### Crystals of space group Cmcm: volume per atom and density

Calculations with rSCAN in VASP 6.6.1 gave the volume per atom and density shown here for 18 crystals of space group Cmcm. The mean atomic mass derives from the composition alone and was not part of the calculations.

| crystal | mean atomic mass (u) | volume per atom (Å³) | density (g/cm³) |
|---|---|---|---|
| K2AgP | 54 | 28.049 | 3.2 |
| K2AuP | 77 | 27.980 | 4.5 |
| Al3Sb2As | 67 | 21.623 | 5.1 |
| TaNbO5 | 51 | 18.793 | 4.5 |
| LaRe2SiC | 110 | 16.404 | 11.2 |
| YRe2SiC | 100 | 15.505 | 10.7 |
| ScRe2SiC | 91 | 14.894 | 10.2 |
| TaBiO4 | 76 | 14.056 | 8.9 |
| BiSbO4 | 66 | 13.558 | 8.1 |
| ReBiO4 | 77 | 13.332 | 9.5 |
| HfB | 95 | 12.832 | 12.2 |
| Re3B | 142 | 12.343 | 19.2 |
| MnBiO4 | 55 | 11.583 | 7.8 |
| NbB | 52 | 11.517 | 7.5 |
| TiB | 29 | 10.551 | 4.6 |
| MoB | 53 | 10.317 | 8.6 |
| CrB | 31 | 8.213 | 6.3 |
| MgSiO3 | 20 | 8.058 | 4.1 |

The density is highest for Re3B (19.2 g/cm³) and lowest for K2AgP (3.2 g/cm³). The table shows a tendency for the mean atomic mass to be higher in crystals whose density is higher.

The tendency does not hold in every case. Compare MoB and K2AuP: the former has the higher density (8.6 g/cm³ against 4.5 g/cm³), but its mean atomic mass is lower (53 u against 77 u). For K2AuP the volume per atom is 27.980 Å³, for MoB it is 10.317 Å³. This difference outweighs the higher mean atomic mass of K2AuP and makes K2AuP the less dense crystal. For the 5 entries that contain rhenium, the mean density is 12.2 g/cm³, compared with 6.6 g/cm³ for all other entries.

Not all of the crystals listed are necessarily obtainable, and calculations of this kind cannot decide this. Some exist only on paper.